Here are surface energy and mean nearest-neighbour distance for 9 films that contain iron. Every value was calculated with PET-OMat-S, using UPET.

```
crystal,crystal structure,film,surface energy (J/m²),mean nearest-neighbour distance (Å)
Fe2MoB4(001),Immm,18.9 Å,2.40,1.94
Fe4Co(10-11),R-3m,4.2 Å,2.95,2.11
CeFe2Si2(101),I4/mmm,3.6 Å,1.98,2.35
FeNiGe2(010),Pmn2_1,16.4 Å,1.82,2.37
TiFe3Co2(100),Cmmm,4.0 Å,2.25,2.41
Fe2CoNi(110),Pmmm,8.2 Å,2.11,2.45
FeNi3(111),Cu3Au type,8.1 Å,2.09,2.45
Zr2FeRuSe2(11-20),R3m,6.3 Å,1.08,2.48
Mn2FeGe(100),Ama2,8.2 Å,1.61,2.50
```

Of all entries, Mn2FeGe(100) shows the largest mean nearest-neighbour distance, 2.50 Å, and Fe2MoB4(001) the smallest, 1.94 Å. In general, a higher surface energy goes with a smaller mean nearest-neighbour distance in this table.

Compare Fe2CoNi(110) with FeNiGe2(010): Fe2CoNi(110) has the higher surface energy, 2.11 J/m² against 1.82 J/m², while its mean nearest-neighbour distance of 2.45 Å is larger than the 2.37 Å of FeNiGe2(010). One more exception concerns TiFe3Co2(100) and CeFe2Si2(101). The surface energy is 2.25 J/m² for TiFe3Co2(100) and 1.98 J/m² for CeFe2Si2(101), so the surface energy of TiFe3Co2(100) is higher. Even so, TiFe3Co2(100) ends up with a mean nearest-neighbour distance of 2.41 Å, which is larger than the 2.35 Å of CeFe2Si2(101).